## Density, elastic constant C12 and mean nearest-neighbour distance in a set of crystals of space group P6_3/m

The table below lists the density, elastic constant C12 and mean nearest-neighbour distance of 12 crystals of space group P6_3/m, as calculated with PBE in the unnamed code.

| crystal | density (g/cm³) | C12 (GPa) | mean nearest-neighbour distance (Å) |
|---|---|---|---|
| Sn3Sb4 | 4.997 | 12 | 2.91 |
| Ge3Sb4 | 4.839 | 18 | 2.74 |
| Sr3AlN3 | 4.036 | 22 | 2.15 |
| Sn3As4 | 4.621 | 23 | 2.67 |
| Sr3GaN3 | 4.554 | 28 | 2.20 |
| Sn3P4 | 3.765 | 34 | 2.54 |
| Ge3P4 | 3.352 | 37 | 2.37 |
| Sc3Ru2 | 5.612 | 80 | 2.64 |
| Sn3N4 | 5.698 | 98 | 2.05 |
| Hf3Ru2 | 12.313 | 136 | 2.63 |
| Ge3N4 | 5.104 | 143 | 1.85 |
| Si3N4 | 3.130 | 181 | 1.74 |

As a rule, those crystals whose elastic constant C12 is higher have a mean nearest-neighbour distance that is smaller. Not every pair follows the trend. Sc3Ru2, whose elastic constant C12 is higher than that of Sr3AlN3 (80 GPa versus 22 GPa), has a mean nearest-neighbour distance of 2.64 Å, which is larger than the 2.15 Å found for Sr3AlN3.